## Computed elastic constant C13, elastic constant C11, elastic constant C12 and lattice parameter c for a set of crystals of the WC type that contain copper

This section collects the elastic constant C13, elastic constant C11, elastic constant C12 and lattice parameter c of 6 crystals of the WC type that contain copper. Every value was obtained from MACE-MPA-0 calculations carried out in MACE 0.3.16.

```
crystal  C13 (GPa)  C11 (GPa)  C12 (GPa)   c (Å)
NbCu            77        150     198.74  4.6397
TiCu            86        129     153.87  4.5965
TaCu            71        178     172.18  4.5940
CuIr           138        444     234.45  4.3054
CuRh           107        317     166.79  4.3033
CoCu            74        278     175.08  4.2266
```

Among all entries, the highest elastic constant C11 is found for CuIr and the lowest elastic constant C11 for TiCu, with values of 444 GPa and 129 GPa respectively. On the whole, the elastic constant C11 runs against the lattice parameter c, with crystals of larger lattice parameter c mostly showing a lower elastic constant C11.

Comparing CuIr with CoCu shows a departure from the tendency: CuIr has the larger lattice parameter c (4.3054 Å versus 4.2266 Å) but the higher elastic constant C11 (444 GPa versus 278 GPa). Comparing CuIr with CuRh is instructive here: their lattice parameter c differs only slightly, 4.3054 Å against 4.3033 Å, while their elastic constant C11 is clearly different, 444 GPa against 317 GPa.